Survey of density, maximum zone-centre phonon frequency without LO shift and minimum optical phonon frequency across crystals of space group Pmm2 that contain phosphorus

This table reports calculated density, maximum zone-centre phonon frequency without LO shift and minimum optical phonon frequency for 10 crystals of space group Pmm2 that contain phosphorus. All values come from PET-OMAD-S calculations performed in UPET 0.3.1.

| crystal | density (g/cm³) | max. phonon at Γ, no LO shift (cm⁻¹) | min. optical phonon at Γ (cm⁻¹) |
|---|---|---|---|
| Al4SbAsP2 | 3.3 | 398 | 69.9 |
| Al6Sb3AsP2 | 3.7 | 403 | 49.8 |
| AlIn3Sb3P | 5.2 | 315 | 37.2 |
| AlInAsP | 4.3 | 397 | 73.6 |
| GaBiSbP | 6.6 | 295 | 48.8 |
| AlGaSbP | 4.3 | 394 | 75.0 |
| Ga6Sb3AsP2 | 5.2 | 325 | 41.8 |
| TaNb3P4 | 7.8 | 382 | 76.3 |
| TaNb5P6 | 7.4 | 388 | 123.1 |
| In6Sb3AsP2 | 5.5 | 290 | 31.7 |

With a density of 7.8 g/cm³, TaNb3P4 stands at the top of the set. Al4SbAsP2 stands at the bottom, with 3.3 g/cm³. Crystals with a higher density tend to have a lower maximum zone-centre phonon frequency without LO shift, although the trend is not without exceptions. An exception is TaNb3P4. Its density (7.8 g/cm³) is higher than that of In6Sb3AsP2 (5.5 g/cm³), yet its maximum zone-centre phonon frequency without LO shift, 382 cm⁻¹, is higher than the 290 cm⁻¹ of In6Sb3AsP2. Another departure is seen for TaNb5P6 relative to AlIn3Sb3P, where a higher density of 7.4 g/cm³, against 5.2 g/cm³, is accompanied by a maximum zone-centre phonon frequency without LO shift that is higher (388 cm⁻¹ as opposed to 315 cm⁻¹ for AlIn3Sb3P). Of the crystals in the table, 5 contain aluminium. Their density averages 4.2 g/cm³, against 6.5 g/cm³ for the others. A steady rise in density is seen when one element is exchanged for the one below it in its group: Al6Sb3AsP2 3.7 g/cm³, Ga6Sb3AsP2 5.2 g/cm³, In6Sb3AsP2 5.5 g/cm³.

These calculations do not indicate whether each crystal can be produced. Some of the crystals considered exist only on paper.